The table below lists the electronic permittivity, mean nearest-neighbour distance and bulk modulus of 11 crystals of space group Cm that contain arsenic, calculated at the PBEsol level with VASP 6.6.1.

| crystal | electronic relative permittivity | mean nearest-neighbour distance (Å) | bulk modulus (GPa) |
|---|---|---|---|
| B6Sb5As | 11.24 | 2.180 | 110.69 |
| AsP2N5 | 5.66 | 1.691 | 109.81 |
| Al6AsP5 | 8.52 | 2.374 | 84.36 |
| Zn3Al3As2PS3 | 7.54 | 2.341 | 75.38 |
| Al4As3P | 9.25 | 2.417 | 75.66 |
| GaBAsN | 10.38 | 1.806 | 143.73 |
| As2PN5 | 6.38 | 1.768 | 105.04 |
| AlGa2AsP2 | 10.49 | 2.372 | 80.33 |
| Al6As5P | 9.33 | 2.422 | 74.64 |
| Al4GaAsP4 | 9.03 | 2.374 | 83.37 |
| Al2GaAs2P | 10.13 | 2.396 | 76.27 |

Crystals whose bulk modulus is higher mostly show a smaller mean nearest-neighbour distance. Compare Al6AsP5 with Zn3Al3As2PS3: bulk modulus 84.36 GPa against 75.38 GPa, mean nearest-neighbour distance 2.374 Å against 2.341 Å. Here the higher bulk modulus comes with a larger mean nearest-neighbour distance, contrary to the tendency. B6Sb5As and As2PN5 should be flagged as well. In spite of the higher bulk modulus of B6Sb5As (110.69 GPa, compared with 105.04 GPa for As2PN5), the mean nearest-neighbour distance of B6Sb5As is larger, at 2.180 Å against 1.768 Å. The bulk modulus ranges from 74.64 GPa for Al6As5P to 143.73 GPa for GaBAsN. The 7 crystals that contain aluminium have a mean bulk modulus of 78.57 GPa, against 117.32 GPa for the remainder.